A look at mean nearest-neighbour distance, minimum direct gap and formation energy in crystals that contain iodine

The table below lists the mean nearest-neighbour distance, minimum direct gap and formation energy of 11 crystals that contain iodine, all calculated with r2SCAN+D4 in the unnamed plane-wave code.

| crystal | mean nearest-neighbour distance (Å) | minimum direct gap (eV) | formation energy (eV/atom) |
|---|---|---|---|
| RbLiIBr (R3m) | 3.09 | 4.191 | −1.79 |
| Li3SI (R3) | 2.52 | 4.141 | −1.48 |
| Na3SI (Pm-3m) | 2.85 | 3.167 | −1.39 |
| HgH4C3I2N (P-1) | 1.56 | 2.612 | −0.23 |
| K3SI (R3) | 3.15 | 2.266 | −1.44 |
| Bi2SI2O (P-4m2) | 2.87 | 1.876 | −0.72 |
| Ag3SI (R3) | 2.63 | 1.434 | −0.26 |
| AgBiPI (R3m) | 2.83 | 1.335 | −0.14 |
| AgBiAsI (R3m) | 2.89 | 1.248 | −0.20 |
| AgBiSbI (R3m) | 2.96 | 1.157 | −0.20 |
| InCuI4 (P2/m) | 2.87 | 0.429 | −0.64 |

Knowing the formation energy of a crystal here says little about its mean nearest-neighbour distance. K3SI tops the list for mean nearest-neighbour distance with 3.15 Å, while HgH4C3I2N comes last with 1.56 Å.